# On the change in volume per atom and distance to the site's neighbours of point defects in crystals that contain oxygen

The table lists the change in volume per atom and distance to the site's neighbours of 14 point defects in crystals that contain oxygen, calculated with PET-OMat-S in UPET 0.3.1.

\begin{tabular}{lrrrr}
\hline
crystal & crystal structure & defect & change in volume (\%) & mean distance to neighbours (Å) \\
\hline
Ta2O5 & Cmmm & 20\% P & 52.9 & 2.46 \\
NbO2 & I4\_1/a & Bi-doped, cell of 24 atoms & 4.6 & 2.30 \\
HfTi3O8 & Pm & F-doped, cell of 24 atoms & 1.3 & 2.26 \\
ZrTiO4 & I-4m2 & Y-doped, cell of 30 atoms & 2.3 & 2.22 \\
CaSnO3 & R-3 & Pb-doped, cell of 40 atoms & 1.0 & 2.22 \\
ZrHfTi2O8 & Pmm2 & In-doped, cell of 24 atoms & 3.9 & 2.17 \\
InCuO2 & R-3m & 12.5\% S & 4.5 & 2.12 \\
Al3InO6 & Cm & 16.7\% N & 2.3 & 2.09 \\
TiO2 & I4\_1/amd & Sc-doped, cell of 30 atoms & 2.0 & 2.08 \\
Mg2SnO4 & spinel & In-doped, cell of 28 atoms & 1.3 & 2.08 \\
BaSnO3 & cubic perovskite & 25\% Fe & -1.6 & 2.07 \\
CsSbO3 & cubic perovskite & W-doped, cell of 40 atoms & 1.0 & 1.99 \\
NaCdO2 & R-3m & 25\% Mn & -4.8 & 1.99 \\
Cu5Ag3O4 & Pm & 12.5\% N & -0.9 & 1.80 \\
\hline
\end{tabular}

As a tendency, crystals with a larger distance to the site's neighbours also showed a larger change in volume per atom. A counterexample was F-doped HfTi3O8 compared with InCuO2 with 12.5% S. Its distance to the site's neighbours of 2.26 Å exceeded the 2.12 Å of InCuO2 with 12.5% S, but its change in volume per atom of 1.3 % was smaller than the 4.5 % of InCuO2 with 12.5% S. The smallest change in volume per atom in the table belonged to NaCdO2 with 25% Mn (-4.8 %), the largest to Ta2O5 with 20% P (52.9 %).